## Electron affinity, surface energy and ionisation energy of films that contain lead

Each row gives electron affinity, surface energy and ionisation energy for one of 14 films that contain lead. The values come from r2SCAN calculations in GPAW 26.7.0.

```
crystal          crystal structure    film  electron affinity (eV)  surface energy (J/m²)  ionisation energy (eV)
ZnPbS2(11-20)                  R3m   5.8 Å                   3.514                   0.36                    5.55
SnPb2Te2Se(100)               Imm2   6.7 Å                   4.276                   0.48                    4.33
MgPbSeS(11-20)               P-6m2   9.9 Å                   3.948                   0.45                    5.33
CdPbSeS(10-10)              P6_3mc   3.6 Å                   3.593                   0.30                    5.29
MgPbS2(010)                   Pmmn  14.2 Å                   3.103                   0.22                    4.73
Pb5SeS4(100)                  C2/m  18.5 Å                   3.827                   0.40                    4.67
SnPb4S5(010)                  Immm   5.8 Å                   2.686                   0.10                    4.45
PbHBrO(100)                   Pnma   3.6 Å                   3.137                   0.33                    6.19
GePb2C(11-20)                  R3m   4.0 Å                   3.974                   0.47                    4.58
Pb3Se2S(11-20)               P-3m1   8.5 Å                   3.337                   0.29                    4.78
CdPbTeSe(11-20)                R3m   4.3 Å                   3.332                   0.16                    5.33
Pb2TeS(11-20)                 R-3m   6.5 Å                   4.415                   0.53                    4.47
GePbC(11-20)                 P-3m1   3.9 Å                   4.513                   0.81                    4.59
SnPb2Se3(100)               I4/mmm   8.6 Å                   3.653                   0.23                    4.73
```

The surface energy ranges from 0.10 J/m² for SnPb4S5(010) to 0.81 J/m² for GePbC(11-20). In most cases, the crystal with the higher surface energy also has the larger electron affinity. The tendency does not hold for PbHBrO(100) and SnPb2Se3(100). Here PbHBrO(100) has the higher surface energy, 0.33 J/m² against 0.23 J/m², but a smaller electron affinity, 3.137 eV against 3.653 eV.